**Calculated electron affinity, ionisation energy and minimum direct gap for films with (11-20) faces**

This table holds electron affinity, ionisation energy and minimum direct gap of 7 films with (11-20) faces. Each value is an SCAN result from GPAW 26.7.0. Before these calculations, all structures had been relaxed with PBE.

| crystal | crystal structure | film | electron affinity (eV) | ionisation energy (eV) | minimum direct gap (eV) |
|---|---|---|---|---|---|
| GaAlP2(11-20) | P3m1 | 7.8 Å | 3.9 | 5.99 | 2.224 |
| Ga2AsP(11-20) | R3m | 8.0 Å | 4.0 | 5.41 | 1.817 |
| GeSn2C(11-20) | P3m1 | 7.9 Å | 4.2 | 4.61 | 0.620 |
| AlGa2As3(11-20) | P3m1 | 4.1 Å | 3.7 | 5.60 | 2.052 |
| CuInS2(11-20) | P3m1 | 5.9 Å | 4.6 | 5.17 | 0.627 |
| SiGe3(11-20) | P3m1 | 6.0 Å, H-capped | 3.1 | 5.24 | 2.442 |
| Hg2TeSe(11-20) | P3m1 | 4.6 Å | 3.9 | 5.52 | 1.594 |

- The minimum direct gap ranges from 0.620 eV for GeSn2C(11-20) to 2.442 eV for SiGe3(11-20).
- Crystals with a larger electron affinity mostly have a smaller minimum direct gap.
- Against the trend, GaAlP2(11-20) has a larger electron affinity than AlGa2As3(11-20), 3.9 eV against 3.7 eV, and a minimum direct gap that is larger, 2.224 eV against 2.052 eV.
- Split the table into the 3 crystals that contain gallium and the rest. The mean minimum direct gap is 2.031 eV in the first group and 1.321 eV in the second.